## Minimum direct gap, electron affinity and ionisation energy of films with (10-10) faces

The table below holds 12 films with (10-10) faces. Its columns give the minimum direct gap, electron affinity and ionisation energy. The values come from calculations with LDA in Quantum ESPRESSO.

```
crystal           crystal structure                     film  minimum direct gap (eV)  electron affinity (eV)  ionisation energy (eV)
SiGe3(10-10)                 P6_3mc          3.4 Å, H-capped                      1.7                   3.348                   5.000
SiC(10-10)                 wurtzite          5.3 Å, H-capped                      3.5                   1.978                   5.244
GaCuO2(10-10)              P6_3/mmc                    5.1 Å                      1.5                   4.445                   5.309
GaP(10-10)                 wurtzite                   13.2 Å                      1.3                   4.185                   5.349
Ga3As2P(10-10)                    –   10 Å, P at the surface                      1.1                   4.255                   5.366
Al4As3P(10-10)                    –   14 Å, P at the surface                      1.6                   4.144                   5.627
CdSe(10-10)                wurtzite                    3.7 Å                      1.6                   4.090                   5.711
AlInS3(10-10)              P6_3/mmc                   13.5 Å                      0.7                   5.001                   5.740
CdO(10-10)                        –  12 Å, Cd at the surface                      0.2                   5.726                   5.884
MgSn2Br6(10-10)               P-31m                   18.2 Å                      2.0                   4.174                   5.964
ZnS(10-10)                 wurtzite                   13.0 Å                      2.2                   3.846                   6.079
Al2GaInO6(10-10)              P-3m1                    5.4 Å                      1.8                   4.797                   6.571
```

The range of the electron affinity runs from 1.978 eV for SiC(10-10) to 5.726 eV for CdO(10-10). Look at the electron affinity and the minimum direct gap side by side. Where the electron affinity is larger, the minimum direct gap is mostly smaller. One exception is Al2GaInO6(10-10) against GaP(10-10). Al2GaInO6(10-10) has the larger electron affinity (4.797 eV against 4.185 eV). Yet its minimum direct gap is larger: 1.8 eV against 1.3 eV. Split the table into two groups. The 3 crystals that contain oxygen average 4.989 eV in electron affinity. The rest average 3.891 eV.